Listed here are 18 crystals of space group P4/mmm that contain oxygen together with their maximum zone-centre phonon frequency without LO shift and formation energy. The calculations used SevenNet-0 as implemented in SevenNet 0.13.0.

```
crystal     max. phonon at Γ, no LO shift (cm⁻¹)  formation energy (eV/atom)
BaZrAl2O6                                  882.6                       -2.87
Ag6BrClO2                                  361.9                       -0.23
LaSc2AlO6                                  672.2                       -2.56
K2NbSbO6                                   759.4                       -2.02
Sc2SnPbO6                                  631.1                       -1.95
Ba2SrSn3O9                                 690.9                       -2.22
NbSnPb2O6                                  624.4                       -1.68
K6IBrO2                                    300.1                       -1.36
La2YAlO6                                   817.7                       -3.09
BaHfAl2O6                                  945.0                       -2.88
LaTiTeO2                                   343.9                       -1.87
BaTiAl2O6                                  936.8                       -2.56
Ca2IrSnO6                                  782.7                       -1.77
Sr2MgPdO4                                  758.2                       -1.75
Mg3ZrHf2O9                                 843.1                       -2.58
LaScGa2O6                                  780.9                       -2.35
NaPbO2                                     368.4                       -1.18
Ba3Ti2RuO9                                 585.4                       -2.68
```

At the top of the range in formation energy stands Ag6BrClO2 with -0.23 eV/atom. At the bottom stands La2YAlO6 with -3.09 eV/atom. Crystals with a higher maximum zone-centre phonon frequency without LO shift mostly have a lower formation energy. Compare Ca2IrSnO6 with Ba3Ti2RuO9. Ca2IrSnO6 has the higher maximum zone-centre phonon frequency without LO shift, 782.7 cm⁻¹ against 585.4 cm⁻¹, and still its formation energy of -1.77 eV/atom is higher than the -2.68 eV/atom of Ba3Ti2RuO9. BaTiAl2O6 -2.56 eV/atom, BaZrAl2O6 -2.87 eV/atom, BaHfAl2O6 -2.88 eV/atom: one element steps down its group, and the formation energy goes down with each step. A mean formation energy of -2.79 eV/atom holds for the 5 crystals that contain aluminium, against -1.82 eV/atom for the rest.